Band gaps computed for crystals that contain oxygen

For 12 crystals that contain oxygen, the table reports the band gaps, computed at the vdW-DF-cx level in SIESTA. Structural relaxation was carried out separately, with LDA, before the properties were computed. Mean atomic masses are included for reference. They follow from the formula of each crystal.

```
crystal,structure,band gap (eV),mean atomic mass (u)
CuBiSeO,P4/nmm,0.4,91.9
Ba3HfO5,I4/mcm,2.7,74.5
Zr3O,R32,0.0,72.4
FeCoPb2O6,Fm-3m,0.0,62.5
Co2PdPtO4,C2/m,0.0,60.4
Ta3VO10,Pm,1.5,53.8
LaYNb2O8,C2,3.6,45.1
KLiTaNbO6,R3,2.7,41.6
LaYSc2O6,Cm,3.2,41.4
NaLiTaNbO6,R3,3.2,40.0
Sc3GaO6,R-3,4.3,30.1
Sc3GaO6,R3,4.4,30.1
```

Of the crystals listed, 3 contain scandium. Their mean band gap is 4.0 eV, against 1.6 eV for the remainder. Across the table, the mean atomic mass mostly falls as the band gap rises, though not in every case. One case that departs from this is Ba3HfO5, whose band gap of 2.7 eV exceeds the 0.0 eV of Co2PdPtO4, while its mean atomic mass of 74.5 u is higher than the 60.4 u of Co2PdPtO4.

Calculations of this kind do not show whether all of these crystals can be made. Some of them exist only on paper.